## Crystals of space group Pmmm: Fermi velocity, net spin moment per atom and degree of spin polarisation near the Fermi level

This brief collects calculated values of Fermi velocity, net spin moment per atom and degree of spin polarisation near the Fermi level for 7 crystals of space group Pmmm. All calculations were done with PW91 in SIESTA. Structural relaxation was done beforehand, with PBE.

| crystal | mean Fermi velocity (×10⁵ m/s) | net moment per atom (μB) | degree of spin polarisation (%) |
|---|---|---|---|
| FeCoPd2 | 2.722 | 1.41 | 72.53 |
| MnFePd2 | 3.655 | 1.94 | 64.30 |
| FeCoNiPd | 3.461 | 1.42 | 61.59 |
| FeNiPdPt | 3.364 | 1.19 | 56.18 |
| MnFeNi2 | 3.436 | 1.91 | 53.42 |
| MnFePt2 | 3.864 | 1.93 | 47.71 |
| MnCoNi2 | 2.997 | 1.56 | 34.78 |

On the whole, the Fermi velocity and the net spin moment per atom rise together: a higher Fermi velocity mostly goes with a larger net spin moment per atom. The trend does not hold for FeCoNiPd and MnFeNi2. Although FeCoNiPd has a higher Fermi velocity (3.461 ×10⁵ m/s versus 3.436 ×10⁵ m/s), its net spin moment per atom is smaller, at 1.42 μB compared with 1.91 μB.